In the table that follows, 8 crystals of space group R-3m are listed together with their minimum direct gaps. These values were not measured but calculated, with WC in Elk 10.4.9. Relaxation of the crystal structures had been carried out earlier, with PBEsol. No calculation was needed for the mean atomic mass, which was obtained from the formula of each crystal.

| crystal | minimum direct gap (eV) | mean atomic mass (u) |
|---|---|---|
| NaInF4 | 4.35 | 35.6 |
| LiGaO2 | 4.19 | 27.2 |
| KLaO2 | 3.78 | 52.5 |
| LiYSe2 | 2.57 | 63.4 |
| NaInCl4 | 2.34 | 46.6 |
| YAlN2 | 2.03 | 36.0 |
| YInN2 | 1.91 | 57.9 |
| NaCoO2 | 0.99 | 28.5 |

Across these crystals, the minimum direct gap did not follow the mean atomic mass in any recognisable way. Among the crystals of the table, NaInF4 had the largest minimum direct gap, at 4.35 eV, and NaCoO2 the smallest, at 0.99 eV. For NaInF4 and YAlN2, the mean atomic mass was almost the same (35.6 u and 36.0 u), while the minimum direct gap was not (4.35 eV and 2.03 eV).